The table below lists the calculated outward shift of the neighbours and defect formation energy of 10 oxygen vacancies. All values were obtained with PBEsol in Quantum ESPRESSO.

| crystal | crystal structure | defect | mean outward shift of neighbours (Å) | defect formation energy (eV) |
|---|---|---|---|---|
| SrCaRu2O6 | Amm2 | O vacancy (site 2 of 4), cell of 29 atoms | 0.09 | 4.18 |
| BaSr2Ti3O9 | P4/mmm | O vacancy (site 1 of 4), cell of 29 atoms | 0.10 | 5.44 |
| Mg3ZnO4 | Pm-3m | O vacancy (next to 4 Mg and 2 Zn), cell of 31 atoms | −0.03 | 5.61 |
| BaSrNb2O6 | P4/mmm | O vacancy (site 2 of 3), cell of 29 atoms | −0.05 | 6.12 |
| GeO2 | P3_221 | O vacancy, cell of 26 atoms | −0.26 | 0.66 |
| WO3 | ReO3 type | O vacancy, cell of 31 atoms | 0.10 | 0.61 |
| BaSrTi2O6 | P4mm | O vacancy (site 4 of 4), cell of 29 atoms | 0.10 | 5.29 |
| AlGaIn2O6 | P-6m2 | O vacancy (next to 1 Al), cell of 29 atoms | 0.17 | 4.73 |
| Ru4Pb4O13 | F-43m | O vacancy (site 1 of 3), cell of 41 atoms | 0.07 | 3.79 |
| BaZr2PbO6 | Amm2 | O vacancy (6-fold site), cell of 29 atoms | 0.11 | 6.33 |

Within this set, defect formation energy and outward shift of the neighbours vary without an evident link. Among these crystals, the O vacancy in AlGaIn2O6 has the largest outward shift of the neighbours, at 0.17 Å, and the O vacancy in GeO2 the smallest, at −0.26 Å. The defects considered here are neutral, and their energies refer to atoms exchanged with the pure elements.